# Crystals of space group P2/m that contain ruthenium compared by density, lattice parameter a and formation energy

Below are density, lattice parameter a and formation energy of 7 crystals of space group P2/m that contain ruthenium. None of the values is measured. They were computed in SevenNet 0.13.0 with SevenNet-0. Mean atomic mass comes from the chemical formula, not from the calculations.

```
crystal      density (g/cm³)  a (Å)  mean atomic mass (u)  formation energy (eV/atom)
Al5Co2Ru3              7.143   6.58                    56                       −0.68
RhRu                  11.986   6.46                   102                        0.05
Al3Co2CuRu2            7.564   5.88                    58                       −0.39
Al6Cu4IrRu             6.888   4.88                    59                       −0.36
Al6NiCu4Ru             5.775   4.81                    48                       −0.32
Al6CoCu4Ru             5.781   4.79                    48                       −0.29
TiIrRu2O8              7.274   4.56                    48                       −1.45
```

The largest lattice parameter a belongs to Al5Co2Ru3, at 6.58 Å. The smallest belongs to TiIrRu2O8, at 4.56 Å. The lattice parameter a and the mean atomic mass tend to rise together. Crystals with a larger lattice parameter a mostly have a higher mean atomic mass. The trend fails for Al5Co2Ru3 and Al6Cu4IrRu. By lattice parameter a, Al5Co2Ru3 is ahead: 6.58 Å against 4.88 Å. By mean atomic mass, the result is lower for Al5Co2Ru3: 56 u against 59 u. A mean lattice parameter a of 5.09 Å holds for the 4 crystals that contain copper. The remaining ones average 5.87 Å.